The following table collects calculated formation energy, volume per atom and density for 13 crystals that contain titanium. We obtain them with MACE-MPA-0 in MACE. Unlike the other columns, the mean atomic mass comes from the formula alone, not from the calculations.

```
crystal,formation energy (eV/atom),volume per atom (Å³),density (g/cm³),mean atomic mass (u)
TiMoSi (half-Heusler),0.268,17.24,5.5,57.30
Ti2InCu (I4/mmm),-0.094,16.98,6.7,68.52
TiAu (P4/nmm),-0.434,16.84,12.1,122.42
ZrTiS2O2 (Cmmm),-2.110,16.03,4.1,39.20
TiIrSi2 (Pmc2_1),-0.528,13.96,8.8,74.06
ZrHfTi2O8 (C222),-3.388,13.21,5.2,41.12
TiSn2O6 (C2),-2.173,13.20,5.3,42.36
Ca2TiNbO6 (P4/mmm),-3.024,12.53,4.2,31.69
TiO2 (C2/m),-3.214,12.31,3.6,26.62
TiSi2O6 (C2/c),-3.014,12.08,3.1,22.23
LaYTi2O6 (I-42m),-3.317,12.07,5.8,41.95
Ti2CN (Pmm2),-1.368,9.83,5.1,30.44
TiSi2Ge4SnO16 (Pmm2),-2.165,9.73,5.5,32.05
```

The smallest volume per atom belongs to TiSi2Ge4SnO16 (9.73 Å³), the largest volume per atom to TiMoSi (17.24 Å³). In most cases, a crystal with a larger volume per atom also shows a higher mean atomic mass. ZrTiS2O2 runs against this tendency: its volume per atom is larger than that of TiSn2O6 (16.03 Å³ against 13.20 Å³), yet its mean atomic mass is lower (39.20 u against 42.36 u). The results do not tell us whether each of these crystals can be made. Some are known only on paper.